### Table of density of states near the Fermi level and work function for films that contain silicon

Calculations with WC, performed in Quantum ESPRESSO 7.5, yield the density of states near the Fermi level and work function of the 11 films that contain silicon listed below. The geometries on which these values rest were obtained by relaxation with PBE.

\begin{tabular}{lrrrr}
\hline
crystal & crystal structure & film & DOS within 0.2 eV of the Fermi level (states/eV per atom) & work function (eV) \\
\hline
TiSi(010) & Cmmm & 12.6 Å & 0.687 & 3.638 \\
ZrTiSi2(100) & – & 8 Å, Ti at the surface & 0.579 & 3.756 \\
LaNiSi2(001) & Cmcm & 8.2 Å & 0.621 & 3.842 \\
Zr2TiNbSi4(100) & – & 8 Å, Nb at the surface & 0.660 & 3.920 \\
HfTiSi2(010) & Pmc2\_1 & 15.4 Å & 0.616 & 3.963 \\
Ta2Si(101) & I4/mcm & 9.8 Å & 0.842 & 4.070 \\
WMoSi4(010) & Cmmm & 15.8 Å & 0.329 & 4.488 \\
W2MoSi6(010) & Immm & 7.9 Å & 0.547 & 4.505 \\
HfCoNiSi2(100) & I-4m2 & 7.5 Å & 0.769 & 4.517 \\
HfTiSi4(010) & Amm2 & 7.2 Å & 0.711 & 4.560 \\
NiSi(001) & P2\_13 & 9.0 Å & 0.336 & 4.787 \\
\hline
\end{tabular}

Of all crystals listed, NiSi(001) has the largest work function (4.787 eV) and TiSi(010) the smallest (3.638 eV). The density of states near the Fermi level gives no reliable indication of the work function in this set. The 5 crystals that contain titanium have a mean work function of 3.967 eV. For the remaining crystals the mean is 4.368 eV.